# A comparison of formation energy and band gap in crystals of space group P6_3mc that contain oxygen

The table below lists the formation energy and band gap of 12 crystals of space group P6_3mc that contain oxygen, calculated with PBE in Quantum ESPRESSO.

<table>
<tr><th>crystal</th><th>formation energy (eV/atom)</th><th>band gap (eV)</th></tr>
<tr><td>Ba3BPO7</td><td>−2.814</td><td>3.44</td></tr>
<tr><td>Ba3AlPO7</td><td>−2.759</td><td>3.38</td></tr>
<tr><td>VAlO4</td><td>−2.651</td><td>3.32</td></tr>
<tr><td>Ba3GaPO7</td><td>−2.558</td><td>3.32</td></tr>
<tr><td>Mg6SiO8</td><td>−2.135</td><td>0.88</td></tr>
<tr><td>SiGeO4</td><td>−2.124</td><td>4.07</td></tr>
<tr><td>Mg2Ge3O8</td><td>−1.936</td><td>2.55</td></tr>
<tr><td>MgZn2O3</td><td>−1.822</td><td>1.36</td></tr>
<tr><td>AlSbO4</td><td>−1.783</td><td>2.59</td></tr>
<tr><td>SiGe6O8</td><td>−1.461</td><td>2.78</td></tr>
<tr><td>AlBiO4</td><td>−1.344</td><td>0.59</td></tr>
<tr><td>Zn2CuO3</td><td>−1.048</td><td>0.00</td></tr>
</table>

The formation energy ranges from −2.814 eV/atom for Ba3BPO7 to −1.048 eV/atom for Zn2CuO3. For most pairs of crystals in the table, the one with the higher formation energy has the smaller band gap.

An exception is SiGe6O8. Its formation energy (−1.461 eV/atom) is higher than that of Mg6SiO8 (−2.135 eV/atom), yet its band gap, 2.78 eV, is larger than the 0.88 eV of Mg6SiO8. The comparison of SiGeO4 with VAlO4 gives a further exception. With −2.124 eV/atom, the formation energy of SiGeO4 is higher than the −2.651 eV/atom of VAlO4, whereas the band gap of SiGeO4, at 4.07 eV, is larger than that of VAlO4, at 3.32 eV. Averaged over the 3 crystals that contain phosphorus, the formation energy is −2.710 eV/atom. The remaining crystals average −1.812 eV/atom. A comparison of Mg6SiO8 and SiGeO4 shows that a nearly equal formation energy (−2.135 eV/atom, −2.124 eV/atom) can go with a clearly different band gap (0.88 eV, 4.07 eV).

Whether all of these crystals can actually be made is not shown by calculations of this kind, and some of them exist only on paper.